# Calculated elastic constant C12 and density of crystals of space group I4mm

The table lists the elastic constant C12 and density of 11 crystals of space group I4mm. The values were calculated with MACE-MPA-0 in MACE.

| crystal | C12 (GPa) | density (g/cm³) |
|---|---|---|
| SrCaVO4 | 74.2 | 4.4 |
| ScNiPtSi2 | 109.7 | 7.7 |
| KNa2AgO2 | 15.3 | 3.2 |
| BaSrRhO4 | 66.7 | 6.1 |
| InNiCu | 113.1 | 9.1 |
| KNa2CuO2 | 16.3 | 2.8 |
| CaGdCuO4 | 62.9 | 6.3 |
| KNa2AuO2 | 20.0 | 4.6 |
| TaMo3Si4Ge4 | 59.9 | 8.3 |
| HfTaNbN3 | 323.4 | 12.1 |
| CoNiMoSi6 | 128.3 | 5.1 |

Among these crystals, the elastic constant C12 is highest for HfTaNbN3 and lowest for KNa2AgO2. The values are 323.4 GPa and 15.3 GPa. The table shows a tendency. The higher the elastic constant C12, the higher the density, in most cases.

Compare CoNiMoSi6 and TaMo3Si4Ge4. The elastic constant C12 is 128.3 GPa for CoNiMoSi6 and 59.9 GPa for TaMo3Si4Ge4. The density is 5.1 g/cm³ for CoNiMoSi6 and 8.3 g/cm³ for TaMo3Si4Ge4. So CoNiMoSi6 has the higher elastic constant C12 but the lower density. An additional exception involves SrCaVO4 and CaGdCuO4. SrCaVO4 has a higher elastic constant C12, with 74.2 GPa against 62.9 GPa for CaGdCuO4. Its density of 4.4 g/cm³ is nevertheless lower than the 6.3 g/cm³ of CaGdCuO4.